Crystals that contain titanium: band gaps

This entry collects band gaps of 6 crystals that contain titanium. We calculated everything with HSE06+D3(BJ)-ATM, using the unnamed code. Structures come from an earlier relaxation with LDA. The mean atomic mass doesn't depend on the calculations at all. It follows from the formula.

| crystal | structure | band gap (eV) | mean atomic mass (u) |
|---|---|---|---|
| Cs2TiIBrCl4 | I4mm | 2.234 | 73.6 |
| Cs2TiBrCl5 | I4mm | 3.056 | 63.4 |
| Cs2TiI2BrCl3 | Cm | 1.597 | 83.7 |
| Cs2TiI4BrCl | Cm | 1.518 | 104.1 |
| BaSrTiSnO6 | F-43m | 4.979 | 48.8 |
| Cs2TiI5Br | I4mm | 1.619 | 114.2 |

BaSrTiSnO6 comes out with the largest band gap, 4.979 eV. The smallest band gap belongs to Cs2TiI4BrCl, at 1.518 eV. On the whole, crystals with a higher mean atomic mass have a smaller band gap, though not every pair follows this. Cs2TiI5Br and Cs2TiI2BrCl3 don't fit this. The mean atomic mass of Cs2TiI5Br is higher (114.2 u vs. 83.7 u), but its band gap of 1.619 eV is larger than the 1.597 eV of Cs2TiI2BrCl3.